For 7 sheets that contain sulfur, the electron affinity and minimum direct gap were calculated in SIESTA 5.4.2 with PBEsol+D3, and the table collects the results.

```
crystal          form  electron affinity (eV)  minimum direct gap (eV)
Bi2S3    single layer                    5.29                      1.5
Al2SeS       3 layers                    4.16                      2.4
InS          2 layers                    3.88                      2.1
GaS      single layer                    3.58                      3.0
In3Se2S  single layer                    4.21                      1.9
SnS2         3 layers                    5.22                      1.6
In4Se3S      2 layers                    4.53                      1.3
```

On the whole, the electron affinity fell as the minimum direct gap rose, though not in every case. This did not hold for Bi2S3 and In4Se3S. Bi2S3 had a larger minimum direct gap (1.5 eV, against 1.3 eV for In4Se3S), and yet its electron affinity was larger: 5.29 eV against 4.53 eV. Of all entries, the electron affinity was largest for Bi2S3 (5.29 eV) and smallest for GaS (3.58 eV).